Here we have 9 crystals of space group P2_1, and for each one the table lists the Poisson's ratio and lattice parameter b, all calculated with PBE in VASP.

| crystal | Poisson's ratio | b (Å) |
|---|---|---|
| ZrGeO4 | 0.356 | 4.858 |
| HfWO4 | 0.323 | 5.041 |
| TiSiN2O | 0.308 | 5.069 |
| NiRuSi2 | 0.303 | 4.645 |
| HfSiN2O | 0.302 | 5.120 |
| ZrSiN2O | 0.302 | 5.114 |
| LuNbO4 | 0.290 | 5.168 |
| LuTaO4 | 0.286 | 5.175 |
| Ru2Sb2TeS | 0.236 | 6.416 |

As a rough rule in this table, a higher Poisson's ratio goes along with a smaller lattice parameter b, with some exceptions. Not every pair fits. With 0.323, HfWO4 has a higher Poisson's ratio than NiRuSi2 (0.303), and still its lattice parameter b of 5.041 Å is larger than that of NiRuSi2, 4.645 Å. Of all the crystals here, ZrGeO4 gives the highest Poisson's ratio, 0.356, and Ru2Sb2TeS the lowest Poisson's ratio, 0.236.